### Crystals that contain silver: mean nearest-neighbour distance, bulk modulus, shear modulus and Poisson's ratio

The table lists 7 crystals that contain silver with their mean nearest-neighbour distance, bulk modulus, shear modulus and Poisson's ratio. All values were calculated with PBEsol+D3 in SIESTA.

| crystal | mean nearest-neighbour distance (Å) | bulk modulus (GPa) | shear modulus (GPa) | Poisson's ratio |
|---|---|---|---|---|
| CsKAgSbCl6 (F-43m) | 2.81 | 42 | 14.83 | 0.3429 |
| AlAgS2 (I-42d) | 2.32 | 80 | 18.39 | 0.3928 |
| AlAgO2 (R-3m) | 1.96 | 172 | 46.40 | 0.3762 |
| Al2AgAuS4 (I-4) | 2.31 | 86 | 14.19 | 0.4218 |
| AgBiPCl (R3m) | 2.71 | 65 | 17.08 | 0.3784 |
| Ag2SiF6 (Fm-3m) | 1.93 | 57 | 18.04 | 0.3578 |
| NaAgBr2 (R-3m) | 2.86 | 35 | 12.89 | 0.3374 |

A higher Poisson's ratio tends to go with a higher bulk modulus. The rule does not hold for every pair. Against the trend, the bulk modulus of AlAgS2 is lower than that of AlAgO2, at 80 GPa against 172 GPa. This holds although the Poisson's ratio of AlAgS2 is higher, at 0.3928 against 0.3762. AlAgO2 and AgBiPCl agree closely in Poisson's ratio, with 0.3762 and 0.3784. They differ clearly in bulk modulus, with 172 GPa and 65 GPa. Among the crystals, 3 contain aluminium. Their mean Poisson's ratio is 0.3969, against 0.3541 for the rest. Al2AgAuS4 has the highest Poisson's ratio, with 0.4218. NaAgBr2 has the lowest, with 0.3374.